Using VASP at the r2SCAN level, the density of states near the Fermi level and formation energy were obtained for 7 crystals that contain molybdenum. They are listed below.

```
crystal	structure	DOS within 0.2 eV of the Fermi level (states/eV per atom)	formation energy (eV/atom)
TaMo2Si5Ge	Cm	0.289	-0.346
TaW2Mo	P2/m	0.348	-0.081
TiMoC	P3m1	0.451	-0.556
Ta4WMo5	P4/mmm	0.525	-0.176
TiMoCN	P4mm	0.544	-0.821
Hf2Ru3MoSi3	Amm2	0.554	-0.790
Ti2Ru3MoSi3	Amm2	0.699	-0.710
```

Of all the entries, TaW2Mo has the highest formation energy, at -0.081 eV/atom. The lowest is that of TiMoCN, at -0.821 eV/atom. There is a general tendency for the density of states near the Fermi level to decrease as the formation energy increases. Compare Ti2Ru3MoSi3 with TiMoCN: the formation energy is -0.710 eV/atom and -0.821 eV/atom respectively, so Ti2Ru3MoSi3 has the higher formation energy, yet its density of states near the Fermi level is higher (0.699 states/eV per atom against 0.544 states/eV per atom).